This record gives calculated volume per atom and density for 15 crystals of two elements. The calculations were run in the chgnet package with CHGNet 0.3.0. The mean atomic mass column was taken from the formula, not from the calculations.

```
crystal  structure  mean atomic mass (u)  volume per atom (Å³)  density (g/cm³)
VC       rock salt                 31.48                   9.0             5.80
GaN      rock salt                 41.87                   9.8             7.11
AlN       P6_3/mmc                 20.49                   9.9             3.45
NiRu     CsCl type                 79.88                  12.6            10.54
CoRh          R-3m                 80.92                  12.7            10.57
Ni3Sn       I4/mmm                 73.70                  12.9             9.52
Si2C          C2/m                 22.73                  13.3             2.84
ZnAu     CsCl type                131.18                  16.3            13.37
MgS      rock salt                 28.18                  17.9             2.62
CdAg     CsCl type                110.14                  19.6             9.35
YS       rock salt                 60.48                  21.3             4.71
BaSi2     I4_1/amd                 64.50                  25.8             4.15
LuMg     CsCl type                 99.64                  26.0             6.37
HgSe      wurtzite                139.78                  30.8             7.53
In2Se3        Imm2                 93.31                  31.3             4.96
```

ZnAu came out with the highest density, 13.37 g/cm³. At the other end, MgS gave 2.62 g/cm³. In most cases, the crystals with the higher density also showed the higher mean atomic mass. CoRh and HgSe went against this trend. CoRh had the higher density of the two (10.57 g/cm³ against 7.53 g/cm³), yet its mean atomic mass was lower: 80.92 u against 139.78 u. The density ranking was explained by volume. HgSe had heavier atoms than CoRh but each occupied more space (30.8 Å³ against 12.7 Å³), and density is mean atomic mass over volume per atom.